### Computed volume per atom and density for a set of crystals of two elements

We calculated the volume per atom and density of 11 crystals of two elements with PBE in the unnamed code. The results are collected in the table below. The mean atomic mass follows from the chemical formula alone, so it is not a calculated result.

| crystal | structure | volume per atom (Å³) | mean atomic mass (u) | density (g/cm³) |
|---|---|---|---|---|
| LiS2 | fluorite | 16.3 | 23.69 | 2.4 |
| Si2C | I4/mcm | 11.5 | 22.73 | 3.3 |
| ZrSi7 | P4/mmm | 15.2 | 35.98 | 3.9 |
| CdH2 | R-3m | 15.6 | 38.14 | 4.0 |
| Na2Rh | CdI2 type | 20.1 | 49.63 | 4.1 |
| BaB | rock salt | 29.3 | 74.07 | 4.2 |
| Zr2Si3 | P-4m2 | 18.3 | 53.34 | 4.8 |
| Zn2O | R-3m | 13.5 | 48.92 | 6.0 |
| Al3Ag4 | P6/mmm | 18.3 | 73.20 | 6.6 |
| Hf6F | P-31m | 20.2 | 155.71 | 12.8 |
| W3Ge | Cu3Au type | 15.8 | 156.04 | 16.4 |

The table shows a tendency for the mean atomic mass to increase with the volume per atom. Some crystals do not fit this tendency. Na2Rh and W3Ge do not follow this tendency. Na2Rh has the larger volume per atom (20.1 Å³ against 15.8 Å³), but its mean atomic mass is lower (49.63 u against 156.04 u). Among these crystals, the volume per atom ranges from 11.5 Å³ for Si2C to 29.3 Å³ for BaB. Although CdH2 and W3Ge are almost equal in volume per atom (15.6 Å³, 15.8 Å³), they differ clearly in mean atomic mass (38.14 u, 156.04 u).